# Formation energy and density of states near the Fermi level of crystals of space group Cmmm: Calculated Values

The formation energy and density of states near the Fermi level of 10 crystals of space group Cmmm were computed in VASP 6.6.1 at the r2SCAN-L level and are listed here. Unlike the other columns, the mean atomic mass follows directly from the formula.

| crystal | formation energy (eV/atom) | mean atomic mass (u) | DOS within 0.2 eV of the Fermi level (states/eV per atom) |
|---|---|---|---|
| AuRh3 | 0.18 | 126.43 | 1.744 |
| AuPt3 | 0.04 | 195.55 | 1.218 |
| AuPd3 | -0.04 | 129.06 | 1.500 |
| TaWMo4 | -0.09 | 124.77 | 0.489 |
| TiTaMo4 | -0.17 | 102.10 | 0.602 |
| AlWSe4 | -0.37 | 87.78 | 0.688 |
| Al4Ni3Ag | -0.47 | 48.98 | 0.325 |
| Y3TiN4 | -1.80 | 46.33 | 0.214 |
| Y3ZrN4 | -1.93 | 51.75 | 0.150 |
| Y3HfN4 | -1.94 | 62.65 | 0.142 |

AuRh3 has the highest formation energy, 0.18 eV/atom, while Y3HfN4 has the lowest, -1.94 eV/atom. In most pairs, the crystal with the higher formation energy also has the higher density of states near the Fermi level. TaWMo4 and AlWSe4 run against this tendency: TaWMo4 has the higher formation energy (-0.09 eV/atom against -0.37 eV/atom), yet its density of states near the Fermi level is lower, 0.489 states/eV per atom against 0.688 states/eV per atom. The 3 crystals that contain yttrium have a mean formation energy of -1.89 eV/atom, the others one of -0.13 eV/atom.